## Crystals that contain boron: formation energy, net spin moment per atom and volume per atom

Here are formation energy, net spin moment per atom and volume per atom for 6 crystals that contain boron. The calculations used PBE and were carried out in VASP 6.6.1.

```
crystal   structure  formation energy (eV/atom)  net moment per atom (μB)  volume per atom (Å³)
LuNiB4         Pbam                      -0.567                      0.00                  9.28
YCoB4          Pbam                      -0.595                      0.00                  9.47
Cr4Ni2B       Fd-3m                       0.079                      0.00                 10.81
Mn5Zn5B2         C2                       0.288                      0.05                 12.53
LaYCo8B2     P6/mmm                      -0.263                      0.59                 12.66
Ni7Hg5B3       Pmma                       0.091                      0.00                 13.33
```

A larger volume per atom tends to go with a higher formation energy. Compare YCoB4 with LuNiB4. The volume per atom of YCoB4, 9.47 Å³, is larger than the 9.28 Å³ of LuNiB4. The formation energy of YCoB4, -0.595 eV/atom, is lower than the -0.567 eV/atom of LuNiB4. This goes against the tendency. Mn5Zn5B2 and LaYCo8B2 share almost the same volume per atom: 12.53 Å³ against 12.66 Å³. Their formation energy differs clearly: 0.288 eV/atom against -0.263 eV/atom.